**Work function and density of states near the Fermi level for a set of films with (010) faces**

This table holds calculated work function and density of states near the Fermi level for 12 films with (010) faces. The calculations used PBE and were run in Quantum ESPRESSO.

| crystal | crystal structure | film | work function (eV) | DOS within 0.2 eV of the Fermi level (states/eV per atom) |
|---|---|---|---|---|
| VPt2(010) | Immm | 3.8 Å | 5.50 | 1.9 |
| TiWO4(010) | Cmmm | 10.4 Å | 4.63 | 0.7 |
| TiSi(010) | – | 8 Å, Ti at the surface | 3.60 | 0.9 |
| Ba6AlIn2As3(010) | – | 8 Å, In at the surface | 2.92 | 1.0 |
| NiPtSi2(010) | Pmn2_1 | 10.8 Å | 4.87 | 0.3 |
| CaZnCd(010) | Ima2 | 4.0 Å | 2.73 | 0.6 |
| Ta2Nb3N5(010) | Amm2 | 7.4 Å | 4.47 | 0.6 |
| Zr2HfAl3Ni3(010) | Amm2 | 17.8 Å | 3.72 | 0.6 |
| Nb2WMo2(010) | Fmm2 | 6.8 Å | 4.68 | 1.0 |
| ZrTe(010) | Pnma | 7.6 Å | 3.80 | 0.7 |
| HfTiRe2(010) | – | 9 Å, Hf at the surface | 4.43 | 1.1 |
| NiPdGe2(010) | Pmn2_1 | 11.3 Å | 4.56 | 0.5 |

The work function ranges from 2.73 eV for CaZnCd(010) to 5.50 eV for VPt2(010). We find no clear trend of the work function with the density of states near the Fermi level in this set.